Listed below are 8 crystals that contain oxygen with their net spin moment per atom and formation energy, as computed with PBE in VASP 6.6.1.

| crystal | structure | net moment per atom (μB) | formation energy (eV/atom) |
|---|---|---|---|
| MgCdCo4O6 | P3m1 | 1.00 | -1.0190 |
| Li3Ni3RuO8 | R-3m | 0.22 | -1.1872 |
| Ba2YNi4O8 | Cmmm | 0.12 | -1.7454 |
| NbV2WO8 | Pmmm | 0.30 | -2.2809 |
| Nb2VWO8 | C2/m | 0.18 | -2.3448 |
| KLaV2O6 | P4/mmm | 0.18 | -2.6618 |
| La2TiBiO6 | R3 | 0.10 | -2.7496 |
| Zr2HfMoO8 | P-4m2 | 0.17 | -2.9742 |

The net spin moment per atom is largest for MgCdCo4O6, at 1.00 μB, and smallest for La2TiBiO6, at 0.10 μB. In general, the formation energy is higher where the net spin moment per atom is larger. KLaV2O6 and Ba2YNi4O8 are one exception. KLaV2O6 has the larger net spin moment per atom of the two, 0.18 μB compared with 0.12 μB, while its formation energy, -2.6618 eV/atom, is lower than that of Ba2YNi4O8, -1.7454 eV/atom.